For 13 films that contain barium, the band gap, electron affinity and ionisation energy were calculated with r2SCAN. The calculations were run in VASP, and the results are collected in the table below. Each crystal structure had first been relaxed using PBEsol.

```
crystal           crystal structure                    film  band gap (eV)  electron affinity (eV)  ionisation energy (eV)
BaRu2As2(101)                I4/mmm                   3.9 Å          0.158                     4.2                     4.3
Ba2CuP2S2O6(001)                  –  13 Å, S at the surface          0.257                     6.4                     6.7
BaLiBi(11-20)                 P-6m2                   9.7 Å          0.398                     2.4                     2.8
Ba3GaN3(0001)                     –  8 Å, Ga at the surface          0.873                     2.1                     2.9
BaZn2As2(101)                I4/mmm                   7.8 Å          0.981                     3.7                     4.7
BaAlAgH6(110)                 F-43m                  10.8 Å          1.014                     3.6                     4.6
BaCdAsF(100)                 P4/nmm                  13.1 Å          1.286                     2.4                     3.7
BaAl2Te4(100)                  I422                  16.9 Å          2.074                     3.6                     5.6
Ba2PtH6(110)                   Cmce                  10.9 Å          2.349                     1.4                     3.8
BaH2(001)                      Pnma                  11.6 Å          2.994                     0.8                     3.8
Ba3ICl5(10-10)                    –  14 Å, I at the surface          4.007                     2.7                     6.7
BaSrCl4(101)                 P4/mmm                  12.3 Å          5.832                     1.6                     7.4
BaCl2(001)                     Pnma                   9.4 Å          6.011                     1.2                     7.2
```

The electron affinity ranges from 0.8 eV for BaH2(001) to 6.4 eV for Ba2CuP2S2O6(001). Crystals with a larger band gap tend to have a smaller electron affinity. The tendency does not hold for BaAl2Te4(100) and Ba3GaN3(0001). Of the two, BaAl2Te4(100) has the larger band gap, at 2.074 eV compared with 0.873 eV. Its electron affinity, however, is larger: 3.6 eV compared with 2.1 eV.